Calculated lattice parameter a and elastic constant C11 for crystals with the rock-salt structure

Here are 16 crystals with the rock-salt structure with their lattice parameter a and elastic constant C11. The values were calculated with PET-MAD-S 1.6, using UPET.

| crystal | a (Å) | C11 (GPa) |
|---|---|---|
| TlI | 7.0396 | 38 |
| LaBi | 6.6551 | 98 |
| LaTe | 6.4504 | 142 |
| InTe | 6.2356 | 72 |
| YTe | 6.1538 | 148 |
| GaSb | 5.7395 | 135 |
| YS | 5.5336 | 225 |
| ZrAs | 5.4660 | 265 |
| ZrGe | 5.4644 | 269 |
| GaS | 5.1980 | 129 |
| TiAs | 5.1781 | 266 |
| NbP | 5.0751 | 339 |
| LuN | 4.7131 | 378 |
| ScN | 4.4783 | 426 |
| TaC | 4.4615 | 620 |
| TiN | 4.2414 | 550 |

- The lattice parameter a is largest for TlI (7.0396 Å) and smallest for TiN (4.2414 Å).
- There is a tendency for a larger lattice parameter a to go with a lower elastic constant C11. It is a tendency, not a strict rule.
- An example that does not fit is YTe, whose lattice parameter a of 6.1538 Å is larger than the 5.1980 Å of GaS, while its elastic constant C11, at 148 GPa, is higher than the 129 GPa of GaS.
- Averaged over the 3 crystals that contain nitrogen, the lattice parameter a is 4.4776 Å. For the remaining crystals the mean is 5.7424 Å.